Below you'll find the defect formation energy and outward shift of the neighbours of 7 point defects in crystals that contain tellurium. Everything was calculated in CP2K 2026.2 at the PBE level.

```
crystal	crystal structure	defect	defect formation energy (eV)	mean outward shift of neighbours (Å)
SrCaTeS	R3m	S-on-Te antisite, cell of 28 atoms	-0.795	-0.15
CdHg2Te2Se	P3m1	Te-on-Se antisite, cell of 24 atoms	0.012	0.11
Sb4Te5Se	–	Se-on-Sb antisite (next to 1 Se and 5 Te), sheet, cell of 20 atoms	1.045	0.09
InBi2SbTe6	–	Te vacancy (site 5 of 6), sheet, cell of 19 atoms	1.070	-0.03
Sn4PbTe5	I4/mmm	Sn vacancy (site 1 of 2), cell of 29 atoms	1.479	0.01
GaInTeSe	–	In vacancy, sheet, cell of 35 atoms	2.351	-0.82
ZnCd3Te2Se2	P3m1	Cd-on-Se antisite (next to 1 Cd and 3 Zn), cell of 32 atoms	2.766	0.18
```

Between defect formation energy and outward shift of the neighbours there's no clear relation in this table.